For 14 crystals of space group Pmm2 that contain tin, the minimum optical phonon frequency, longitudinal speed of sound and Debye temperature listed in the table are results of calculations carried out with UPET at the PET-OMat-S level. The column of mean atomic masses derives from the formulas and not from the calculations.

```
crystal,min. optical phonon at Γ (cm⁻¹),mean atomic mass (u),longitudinal speed of sound (km/s),elastic Debye temperature (K)
Si3Sn4C,38,71.4,4.653,292.3
NiCu5Sn2,77,76.7,4.312,291.1
Ni5PdSn2,89,79.7,4.832,321.3
Ni2Cu3AgSn2,78,81.7,4.126,251.4
Cu5PdSn2,73,82.7,4.076,259.9
ZnSnSbP,58,84.2,4.054,246.7
Ge2SnAs,56,84.7,3.906,242.5
NiCuPdSn,79,86.8,4.379,263.5
Zn3Ag3Sn2,25,94.6,3.000,138.3
Si3Sn4Pb,30,95.8,3.696,210.8
CuAg2Sn,48,99.5,3.398,186.1
In3Cu2Ag2Sn,24,100.8,3.125,174.4
CuAuPdSn,53,121.4,3.444,168.3
Ag5AuSn2,34,121.7,3.060,147.6
```

In most of these crystals a higher Debye temperature is matched by a higher longitudinal speed of sound, although this holds as a tendency rather than a rule. One departure from the trend concerns NiCu5Sn2 and NiCuPdSn. Although the Debye temperature of NiCu5Sn2 is higher, at 291.1 K compared with 263.5 K, its longitudinal speed of sound is lower, 4.312 km/s against 4.379 km/s. Averaged over the 5 crystals that contain silver, the Debye temperature is 179.6 K, while the other crystals average 255.2 K. Of the crystals in the table, Ni5PdSn2 has the highest Debye temperature, at 321.3 K, while Zn3Ag3Sn2 has the lowest, at 138.3 K.

Some of the crystals considered here exist only on paper, and calculations of this kind do not reveal whether all of them can be made.